The values of Young's modulus, bulk modulus and lattice parameter a shown here for 16 crystals of space group Pm-3m that contain carbon come from r2SCAN calculations carried out in VASP.

| crystal | Young's modulus (GPa) | bulk modulus (GPa) | a (Å) |
|---|---|---|---|
| HfAg3C | 26.8 | 136 | 4.3298 |
| Sc3InC | 206.8 | 103 | 4.5502 |
| Sc3TlC | 208.0 | 104 | 4.5436 |
| Ti3AlC | 261.9 | 162 | 4.1705 |
| Zr4CN3 | 411.0 | 257 | 4.6183 |
| Nb4CN3 | 412.9 | 322 | 4.4284 |
| Zr3VC4 | 421.7 | 238 | 4.5975 |
| Hf3VC4 | 470.2 | 259 | 4.5353 |
| Hf3MoC4 | 478.1 | 274 | 4.5573 |
| HfV3C4 | 494.7 | 287 | 4.2930 |
| Hf4C3N | 497.3 | 265 | 4.6028 |
| Ti3TaC4 | 498.1 | 286 | 4.3706 |
| Ti4C3N | 500.4 | 276 | 4.3056 |
| Hf3TaC4 | 507.7 | 277 | 4.5839 |
| Ti4CN3 | 522.1 | 288 | 4.2601 |
| NbV3C4 | 541.0 | 312 | 4.2526 |

A higher bulk modulus tends to go with a higher Young's modulus, although not in every case. One exception is Nb4CN3 against Ti4C3N: Nb4CN3 has the higher bulk modulus (322 GPa against 276 GPa), yet its Young's modulus is lower, at 412.9 GPa compared with 500.4 GPa. The bulk modulus ranges from 103 GPa for Sc3InC up to 322 GPa for Nb4CN3.